### Computed elastic constant C44, density of states near the Fermi level and elastic constant C12 for crystals of space group Pm-3m

Here are 9 crystals of space group Pm-3m, each with its elastic constant C44, density of states near the Fermi level and elastic constant C12 as calculated using LDA in GPAW.

```
crystal  C44 (GPa)  DOS within 0.2 eV of the Fermi level (states/eV per atom)  C12 (GPa)
ScHg3C        12.0                                                        0.6         72
Ta3InC        18.3                                                        1.3        207
YAg3C         25.6                                                        0.7        111
ScAg3C        28.3                                                        0.8         98
HfAg3C        28.9                                                        0.9        146
InBi3N4       59.9                                                        0.2         84
Sc3InC        87.1                                                        0.2         47
Ti3InC        88.6                                                        0.7         87
LaB6         100.1                                                        0.1         29
```

For elastic constant C12, Ta3InC sits at the upper end of the table with 207 GPa and LaB6 at the lower end with 29 GPa. Where the elastic constant C12 is higher, the density of states near the Fermi level is usually higher as well. The comparison of YAg3C with ScAg3C goes against the trend. With 111 GPa to 98 GPa, YAg3C has the higher elastic constant C12, but with 0.7 states/eV per atom to 0.8 states/eV per atom, its density of states near the Fermi level is the lower of the two.